The following table reports calculated values of the net spin moment per atom, mean nearest-neighbour distance and density for 6 crystals of space group Pm, obtained at the PBEsol level in GPAW 26.7.0. Unlike the other entries, the mean atomic mass is taken from the formula rather than from the calculations.

| crystal | net moment per atom (μB) | mean nearest-neighbour distance (Å) | mean atomic mass (u) | density (g/cm³) |
|---|---|---|---|---|
| Fe4CoPd | 2.07 | 2.4300 | 64.8 | 9.0 |
| MnCo4W3P4 | 0.25 | 2.2524 | 80.5 | 11.4 |
| FeCo4W3P4 | 0.22 | 2.2380 | 80.6 | 11.5 |
| Al2Ni2Cu3Pt3 | 0.08 | 2.5368 | 94.7 | 12.1 |
| MnW3B8 | 0.06 | 1.9012 | 57.7 | 11.0 |
| VCo4W3P4 | 0.03 | 2.2508 | 80.2 | 11.4 |

On the whole, the mean atomic mass and the density rise together: where the mean atomic mass is higher, the density is usually higher too. A counterexample is provided by Fe4CoPd, whose mean atomic mass is higher than that of MnW3B8 (64.8 u against 57.7 u) while its density is lower (9.0 g/cm³ against 11.0 g/cm³). The heavier atoms of Fe4CoPd are more than offset by the larger space each occupies, 11.934 Å³ compared with 8.739 Å³ for MnW3B8, and this is why Fe4CoPd is the less dense of the two. Of the crystals in the table, Al2Ni2Cu3Pt3 has the highest density, at 12.1 g/cm³, while Fe4CoPd has the lowest, at 9.0 g/cm³.